### A worked example: minimum direct gap and density in crystals of space group Amm2

We calculated the minimum direct gap and density of 8 crystals of space group Amm2 with PBEsol, running the calculations in Quantum ESPRESSO 7.5. The table gathers the results. The mean atomic mass is listed for convenience. It is taken from the formula, not from the calculations.

| crystal | minimum direct gap (eV) | mean atomic mass (u) | density (g/cm³) |
|---|---|---|---|
| Al3InP4 | 1.37 | 40.0 | 3.08 |
| HfTiGe2O6 | 2.51 | 46.8 | 6.03 |
| Zr2HfTiSe8 | 0.54 | 86.7 | 5.62 |
| Ba2HfTiO6 | 3.09 | 59.7 | 7.28 |
| Li8SiGeO8 | 4.58 | 15.8 | 2.83 |
| NbTlPb2O6 | 1.74 | 80.8 | 8.77 |
| Zr2HfTiS8 | 1.09 | 55.4 | 4.01 |
| AlGaB2N4 | 3.12 | 21.8 | 4.41 |

The highest density belongs to NbTlPb2O6 (8.77 g/cm³), the lowest to Li8SiGeO8 (2.83 g/cm³). As a rough rule, crystals with a higher density also tend to have a higher mean atomic mass. Ba2HfTiO6 and Zr2HfTiSe8 run against this tendency. Ba2HfTiO6 has the higher density of the two (7.28 g/cm³ and 5.62 g/cm³), while its mean atomic mass is lower (59.7 u and 86.7 u). The atoms of Zr2HfTiSe8 take up more room than those of Ba2HfTiO6, at 25.6 Å³ against 13.6 Å³. That is why Zr2HfTiSe8 is less dense, even though its atoms are heavier. Averaged over the 4 crystals that contain oxygen, the density is 6.23 g/cm³, compared with 4.28 g/cm³ for the remaining crystals.

These calculations do not settle whether all of the crystals can be made. Some of them have so far only been studied on paper.